### Calculated density, lattice parameter a and band gap for crystals of space group Fm-3m

The following table gives density, lattice parameter a and band gap for 10 crystals of space group Fm-3m, as calculated by VASP 6.6.1 at the MS2 level. The column for mean atomic mass is computed from the formula alone.

```
crystal	mean atomic mass (u)	density (g/cm³)	a (Å)	band gap (eV)
Na2NiF6	24	3.443	7.4999	2.69
InCu6Sn	77	9.463	7.5568	0.00
Sr2NbAlO6	39	5.442	7.8153	3.09
InPd6Sn	109	11.555	7.9439	0.00
K2NiF6	28	3.164	8.0760	2.86
Ba2TiSnO6	54	6.661	8.1214	3.23
InAg6Sn	110	10.171	8.3162	0.00
InAu6Sn	177	16.336	8.3177	0.00
Cs2AgBiBr6	106	4.872	11.3133	1.40
Li6MgI8	72	4.231	11.9288	4.07
```

Mean band gap: 0.00 eV for the 4 crystals that contain indium, 2.89 eV for the rest. Mean atomic mass and band gap tend to move in opposite directions across the table. Li6MgI8 and Na2NiF6 do not follow this tendency. The mean atomic mass of Li6MgI8 is higher (72 u vs. 24 u), yet its band gap is larger than that of Na2NiF6 (4.07 eV vs. 2.69 eV).